## Elastic constant C44, elastic constant C33, elastic constant C12 and elastic constant C13 in a set of crystals of space group I4_1/amd

The elastic constant C44, elastic constant C33, elastic constant C12 and elastic constant C13 shown here for 6 crystals of space group I4_1/amd were obtained by calculation, with PBE as the method and Quantum ESPRESSO 7.5 as the program.

| crystal | C44 (GPa) | C33 (GPa) | C12 (GPa) | C13 (GPa) |
|---|---|---|---|---|
| SiO2 | 164 | 344 | 107.3 | 137 |
| NaLuO2 | 72 | 128 | 81.2 | 63 |
| NaLaO2 | 39 | 83 | 84.9 | 62 |
| HfO2 | 32 | 221 | 95.4 | 135 |
| YTaO4 | 25 | 239 | 67.3 | 81 |
| ZrO2 | 21 | 210 | 104.4 | 134 |

The elastic constant C33 spans from 83 GPa for NaLaO2 up to 344 GPa for SiO2. On the whole, crystals with a higher elastic constant C33 also have a higher elastic constant C13, though the pattern is not without exceptions. YTaO4 does not fit this tendency: its elastic constant C33 is higher than that of HfO2 (239 GPa against 221 GPa), yet its elastic constant C13 is lower (81 GPa against 135 GPa).